Table of maximum zone-centre phonon frequency without LO shift, Poisson's ratio and Young's modulus for crystals that contain indium

The table holds the maximum zone-centre phonon frequency without LO shift, Poisson's ratio and Young's modulus of 12 crystals that contain indium. All values are my own calculations with PBE, run in GPAW.

```json
[
  {"crystal": "InPt3", "structure": "Cu3Au type", "max. phonon at Γ, no LO shift (cm⁻¹)": 172.5, "Poisson's ratio": 0.35, "Young's modulus (GPa)": 170.09},
  {"crystal": "AlInSbP", "structure": "Pmm2", "max. phonon at Γ, no LO shift (cm⁻¹)": 350.4, "Poisson's ratio": 0.27, "Young's modulus (GPa)": 75.07},
  {"crystal": "In2S3", "structure": "R-3c", "max. phonon at Γ, no LO shift (cm⁻¹)": 319.3, "Poisson's ratio": 0.35, "Young's modulus (GPa)": 61.39},
  {"crystal": "GaInS3", "structure": "R32", "max. phonon at Γ, no LO shift (cm⁻¹)": 335.5, "Poisson's ratio": 0.35, "Young's modulus (GPa)": 69.20},
  {"crystal": "AlIn2Sb3", "structure": "I-4m2", "max. phonon at Γ, no LO shift (cm⁻¹)": 296.4, "Poisson's ratio": 0.27, "Young's modulus (GPa)": 55.46},
  {"crystal": "CsInI2", "structure": "P-3m1", "max. phonon at Γ, no LO shift (cm⁻¹)": 71.9, "Poisson's ratio": 0.32, "Young's modulus (GPa)": 11.53},
  {"crystal": "Na2InTl", "structure": "F-43m", "max. phonon at Γ, no LO shift (cm⁻¹)": 155.2, "Poisson's ratio": 0.34, "Young's modulus (GPa)": 20.08},
  {"crystal": "MgZnIn4O8", "structure": "F-43m", "max. phonon at Γ, no LO shift (cm⁻¹)": 562.7, "Poisson's ratio": 0.31, "Young's modulus (GPa)": 153.10},
  {"crystal": "Sc3InN", "structure": "Pm-3m", "max. phonon at Γ, no LO shift (cm⁻¹)": 458.5, "Poisson's ratio": 0.19, "Young's modulus (GPa)": 198.44},
  {"crystal": "InP", "structure": "wurtzite", "max. phonon at Γ, no LO shift (cm⁻¹)": 314.1, "Poisson's ratio": 0.28, "Young's modulus (GPa)": 80.17},
  {"crystal": "YScInN3", "structure": "P3m1", "max. phonon at Γ, no LO shift (cm⁻¹)": 569.7, "Poisson's ratio": 0.26, "Young's modulus (GPa)": 236.30},
  {"crystal": "Ga2InBi3", "structure": "I-4m2", "max. phonon at Γ, no LO shift (cm⁻¹)": 175.4, "Poisson's ratio": 0.29, "Young's modulus (GPa)": 42.27}
]
```

There is a tendency for the Young's modulus to be higher in crystals whose maximum zone-centre phonon frequency without LO shift is higher, but it does not hold for every pair. In2S3 does not fit this: its maximum zone-centre phonon frequency without LO shift is higher than that of InPt3 (319.3 cm⁻¹ against 172.5 cm⁻¹), yet its Young's modulus is lower (61.39 GPa against 170.09 GPa). The maximum zone-centre phonon frequency without LO shift hardly differs between InPt3 (172.5 cm⁻¹) and Ga2InBi3 (175.4 cm⁻¹), while the Young's modulus does, 170.09 GPa against 42.27 GPa. Of all entries, YScInN3 comes out with the highest Young's modulus (236.30 GPa), while CsInI2 has the lowest (11.53 GPa).